This table gives calculated values of the distance to the site's neighbours and change in volume per atom for 10 point defects in crystals that contain tellurium. The calculations used MACE-MPA-0+D3(BJ) as implemented in MACE 0.3.16.

```
crystal      crystal structure                      defect  mean distance to neighbours (Å)  change in volume (%)
WMoTe2S2                  P3m1                    16.7% In                            2.979                   0.8
Bi2TeI                    R-3m                      25% Cl                            2.812                  −1.4
W4Te3Se5                  P3m1                     6.67% I                            2.778                   1.7
Ga4Te3Se                 P-3m1  Bi-doped, cell of 48 atoms                            2.680                   0.5
Ga3InTe2Se2               P3m1  Cd-doped, cell of 32 atoms                            2.643                   0.3
W2Te2SeS                  P3m1  Cl-doped, cell of 24 atoms                            2.626                   2.2
Ga8Te2Se3S3               P3m1  Si-doped, cell of 48 atoms                            2.523                  −0.4
Al4TeSe2S                 P3m1  Cl-doped, cell of 32 atoms                            2.510                  −0.2
Li2ZrTeO6                   R3                      25% Pb                            2.411                  10.3
HfPt3Te4Se4               P3m1   P-doped, cell of 36 atoms                            2.358                  −2.1
```

In this table, the distance to the site's neighbours and the change in volume per atom show no clear relation to each other.